# Table of effective hole mass and effective electron mass for crystals of space group P3m1 that contain sulfur

For 15 crystals of space group P3m1 that contain sulfur, we calculated the effective hole mass and effective electron mass with PBE, using GPAW, and gathered the results in the table. Before these calculations, the structures had been relaxed with PBEsol. The mean atomic mass is not a calculated result. It follows directly from each crystal's formula.

```
crystal,hole mass (mₑ),electron mass (mₑ),mean atomic mass (u)
Zn2CdTeS2,0.23,0.115,72.5
Mg4TeSe2S,0.50,0.219,51.9
Zn2CdHgS4,0.35,0.118,71.5
MgZn2TeS2,0.28,0.162,57.8
Mg3Zn3Se5S,0.45,0.168,58.0
Zn3Be3Se5S,0.42,0.221,54.2
MgZnSeS,0.36,0.158,50.2
ZnCd2HgS4,0.31,0.098,77.4
BeCd3Se2S2,0.36,0.136,71.0
Pb4TeSe2S,0.63,0.568,143.3
Zn6SeS5,0.42,0.166,52.6
Zn4SeS3,0.38,0.160,54.6
Zn2SeS,0.38,0.142,60.4
Zn2SnS3,0.53,0.646,57.6
MgZnCd2S4,0.47,0.179,55.3
```

Of all the crystals here, Zn2SnS3 has the largest effective electron mass (0.646 mₑ) and ZnCd2HgS4 the smallest (0.098 mₑ). Look down the table and a trend appears: crystals whose effective hole mass is larger usually have an effective electron mass that is larger. The trend does not hold for BeCd3Se2S2 and MgZn2TeS2. With 0.36 mₑ against 0.28 mₑ, BeCd3Se2S2 is the one whose effective hole mass is larger, but its effective electron mass is smaller (0.136 mₑ against 0.162 mₑ).

Whether all of these crystals can be made remains an open question that calculations of this kind do not answer, and some exist only on paper.